### Maximum atomic spin moment and Fermi velocity for a set of crystals of space group P-3m1

The table lists 10 crystals of space group P-3m1 together with their maximum atomic spin moment and Fermi velocity, calculated with PBEsol in GPAW.

| crystal | max. spin moment of an atom (μB) | mean Fermi velocity (×10⁵ m/s) |
|---|---|---|
| VMnSb2 | 2.791 | 2.2 |
| VCrSe2 | 2.816 | 2.3 |
| Fe2N | 1.654 | 2.6 |
| CrFeBi2 | 2.719 | 2.6 |
| NiIr | 0.153 | 2.7 |
| CrFeSb2 | 2.464 | 3.0 |
| CoNi2 | 1.713 | 3.1 |
| LiTiTe2 | 0.284 | 3.2 |
| Al3Co | 0.496 | 4.2 |
| CrPtSb2 | 2.860 | 5.1 |

No systematic dependence of the Fermi velocity on the maximum atomic spin moment can be discerned among the crystals listed. A similar maximum atomic spin moment does not imply a similar Fermi velocity. For VCrSe2 and CrPtSb2 the maximum atomic spin moment is 2.816 μB and 2.860 μB, while the Fermi velocity is 2.3 ×10⁵ m/s and 5.1 ×10⁵ m/s.